The data set covers 8 crystals of space group P-62m that contain oxygen. Their lattice parameter a and density are computed values, from PET-OMat-S calculations run in UPET.

| crystal | a (Å) | density (g/cm³) |
|---|---|---|
| Y3CoO6 | 6.7616 | 4.110 |
| La6TiVO12 | 7.2847 | 4.571 |
| Y3CrO6 | 6.8350 | 4.002 |
| TiO | 5.0248 | 5.051 |
| NaO | 6.2777 | 2.522 |
| Y3TiO6 | 6.8210 | 3.949 |
| Y3MnO6 | 6.9061 | 4.018 |
| LiO | 5.3943 | 2.264 |

No consistent link between density and lattice parameter a is apparent in these data. Taking only the 4 crystals that contain yttrium, the mean lattice parameter a comes to 6.8309 Å. The other crystals give a mean of 5.9954 Å.